I ran PBEsol calculations in GPAW for 7 crystals of space group Fm-3m that contain fluorine and collected their net spin moment per atom and elastic constant C11 in the table below.

```
crystal,net moment per atom (μB),C11 (GPa)
CaMnF6,0.4,161
Cs2CrF6,0.2,24
BaMnF6,0.4,117
HfVF6,0.4,239
Rb2MnF6,0.3,30
Cs2MnHgF6,0.3,43
Cs2MnF6,0.3,27
```

Sorting by elastic constant C11 roughly sorts by net spin moment per atom too, since higher elastic constants C11 tend to come with larger net spin moments per atom. Taking only the 3 crystals that contain caesium, I get a mean elastic constant C11 of 31 GPa, against 137 GPa for all other entries.